**Crystals of four elements: Poisson's ratio, density and shear modulus**

This table gives Poisson's ratio, density and shear modulus for 8 crystals of four elements. They were computed in MACE 0.3.16 at the MACE-MPA-0+D3(BJ) level.

```
crystal             Poisson's ratio  density (g/cm³)  shear modulus (GPa)
K2PtI2Br2 (Cmmm)               0.23            4.484                    8
Cs3RbAs4O8 (Pm)                0.31            4.297                    8
InCdAgSe3 (Cm)                 0.40            5.607                   10
WMo2Se3S3 (Cm)                 0.24            6.922                   44
ScAlCu2O4 (C2/m)               0.33            4.791                   59
Hf2AlPt2Sb (I-42d)             0.33           12.216                   61
Sr2HfTiO6 (Amm2)               0.25            6.279                   87
YScInN3 (Imm2)                 0.24            6.303                  115
```

- The highest density in the table belongs to Hf2AlPt2Sb, at 12.216 g/cm³, and the lowest to Cs3RbAs4O8, at 4.297 g/cm³.
- Where the density is higher, the shear modulus is mostly higher too.
- WMo2Se3S3 and Sr2HfTiO6 go against this tendency. The density of WMo2Se3S3 is higher (6.922 g/cm³ against 6.279 g/cm³), yet its shear modulus is lower: 44 GPa against 87 GPa.